**Computed density, density of states near the Fermi level and lattice parameter a for crystals of space group P4/mmm that contain sulfur**

The table lists the density, density of states near the Fermi level and lattice parameter a of 8 crystals of space group P4/mmm that contain sulfur, calculated with LDA in GPAW. The mean atomic mass column derives from the formula of each crystal, not from the calculations.

```
crystal  density (g/cm³)  mean atomic mass (u)  DOS within 0.2 eV of the Fermi level (states/eV per atom)   a (Å)
CaNbSO2            4.356                  39.4                                                      0.269  3.9211
SeS                4.927                  55.5                                                      0.475  3.7101
SrNbSO2            5.250                  48.9                                                      0.253  3.9962
GaCuS2             5.478                  49.3                                                      0.356  3.5016
Ga2TeS             6.022                  74.8                                                      0.338  3.8742
BaNbSO2            6.055                  58.9                                                      0.260  4.1027
Cd2SeS             6.891                  84.0                                                      0.143  3.8507
HgSnS2             7.529                  95.9                                                      0.228  3.9125
```

The highest density belongs to HgSnS2 (7.529 g/cm³), the lowest to CaNbSO2 (4.356 g/cm³). A higher density tends to go with a higher mean atomic mass in this table. SrNbSO2 departs from this tendency: its density is higher than that of SeS (5.250 g/cm³ against 4.927 g/cm³), yet its mean atomic mass is lower (48.9 u against 55.5 u). Density equals the mean atomic mass over the volume per atom. For SeS the volume per atom is 18.710 Å³, for SrNbSO2 it is 15.472 Å³, and this gap is large enough that SeS ends up less dense despite its heavier atoms.